# The density of states near the Fermi level and maximum atomic spin moment of point defects in crystals that contain tantalum

For 6 point defects in crystals that contain tantalum, the density of states near the Fermi level and maximum atomic spin moment were calculated with r2SCAN using the unnamed plane-wave code, and the results are collected in the table below.

| crystal | crystal structure | defect | DOS within 0.4 eV of the Fermi level (states/eV per atom) | max. spin moment of an atom (μB) |
|---|---|---|---|---|
| TaAlCo2 | Heusler | Hg-doped, cell of 32 atoms | 0.264 | 1.138 |
| Ta3Au | Pm-3n | V-doped, cell of 32 atoms | 1.015 | 1.484 |
| TaCo4Ir | F-43m | Zn-doped, cell of 24 atoms | 0.908 | 1.937 |
| TaCo2 | cubic Laves | Ru-doped, cell of 24 atoms | 1.014 | 1.589 |
| TaV2 | cubic Laves | Mn-doped, cell of 24 atoms | 1.174 | 3.370 |
| TaIrO4 | Pmn2_1 | V-doped, cell of 24 atoms | 0.253 | 1.472 |

As a general tendency, rather than a rule, the crystals with a larger maximum atomic spin moment are also those with a higher density of states near the Fermi level. Compared with V-doped Ta3Au, Zn-doped TaCo4Ir has the larger maximum atomic spin moment (1.937 μB against 1.484 μB) and nevertheless the lower density of states near the Fermi level (0.908 states/eV per atom against 1.015 states/eV per atom), contrary to the tendency. The maximum atomic spin moment ranges from 1.138 μB for Hg-doped TaAlCo2 to 3.370 μB for Mn-doped TaV2. With values of 1.484 μB and 1.472 μB, V-doped Ta3Au and V-doped TaIrO4 are nearly alike in maximum atomic spin moment, whereas their density of states near the Fermi level of 1.015 states/eV per atom and 0.253 states/eV per atom sets them clearly apart.